### Crystals that contain aluminium: mean nearest-neighbour distance and density

The mean nearest-neighbour distance and density of 9 crystals that contain aluminium were calculated with HSE06. The program was the unnamed code. The results are in the table. The mean atomic mass is not a calculated result. It follows from the formula.

| crystal | structure | mean atomic mass (u) | mean nearest-neighbour distance (Å) | density (g/cm³) |
|---|---|---|---|---|
| Li2Al3AgTe6 | P31m | 80.7 | 2.762 | 5.046 |
| AlPt3 | Cu3Au type | 153.1 | 2.743 | 17.421 |
| Al10WMo | P312 | 45.8 | 2.735 | 5.016 |
| AlCuSn | Ima2 | 69.7 | 2.664 | 6.567 |
| Al3Mo4 | P6/mmm | 66.4 | 2.537 | 7.517 |
| Al3NiRu2 | P4/mmm | 57.0 | 2.528 | 7.406 |
| Al2Ni | antifluorite | 37.6 | 2.442 | 4.172 |
| SrAlGaS4 | P4/nbm | 44.7 | 2.388 | 3.105 |
| Al5InP6 | C222 | 36.3 | 2.385 | 2.833 |

Li2Al3AgTe6 has the largest mean nearest-neighbour distance in the table, 2.762 Å. The smallest mean nearest-neighbour distance belongs to Al5InP6, with 2.385 Å. As a rule, the mean atomic mass is higher in the crystals whose mean nearest-neighbour distance is larger. The rule is not strict.

Al10WMo has a larger mean nearest-neighbour distance than Al3Mo4 (2.735 Å against 2.537 Å). Yet its mean atomic mass is lower: 45.8 u against 66.4 u. AlPt3 and Al10WMo are almost alike in mean nearest-neighbour distance, with 2.743 Å and 2.735 Å. In mean atomic mass they are clearly apart, with 153.1 u and 45.8 u.